## Results for crystals that contain indium, c-axis product of resistivity and mean free path and c-axis Drude plasma energy

With r2SCAN in the unnamed code, the c-axis product of resistivity and mean free path and c-axis Drude plasma energy were calculated for 10 crystals that contain indium. The results are listed in the table. The column of mean atomic mass comes from the formula, not from the calculations.

```
crystal	structure	mean atomic mass (u)	c-axis product of resistivity and mean free path (×10⁻¹⁶ Ω m²)	c-axis Drude plasma energy (eV)
In2Ni3Sn	P-6m2	87	7.19	7.251
In2Cu	I4/mcm	98	7.91	9.231
In2Au2Pd	P-3m1	146	10.09	7.684
In2Ni3Ag	P-6m2	86	11.53	4.782
SrMg2ZnIn	I4mm	63	11.85	6.036
InCuAu2	P-6m2	143	12.36	7.185
SrMg2AlIn	I4mm	56	14.37	4.964
InCu2Sb	P-6m2	91	15.24	5.888
In2SbN	R3m	91	49.51	2.279
BaIn2AuGe	I4mm	127	53.65	2.650
```

The c-axis product of resistivity and mean free path ranges from 7.19 ×10⁻¹⁶ Ω m² for In2Ni3Sn to 53.65 ×10⁻¹⁶ Ω m² for BaIn2AuGe. A tendency is seen between c-axis Drude plasma energy and c-axis product of resistivity and mean free path. Where the c-axis Drude plasma energy is higher, the c-axis product of resistivity and mean free path is mostly smaller. Against this tendency, the c-axis product of resistivity and mean free path of InCuAu2 (12.36 ×10⁻¹⁶ Ω m²) is larger than that of In2Ni3Ag (11.53 ×10⁻¹⁶ Ω m²), although InCuAu2 has a higher c-axis Drude plasma energy (7.185 eV against 4.782 eV).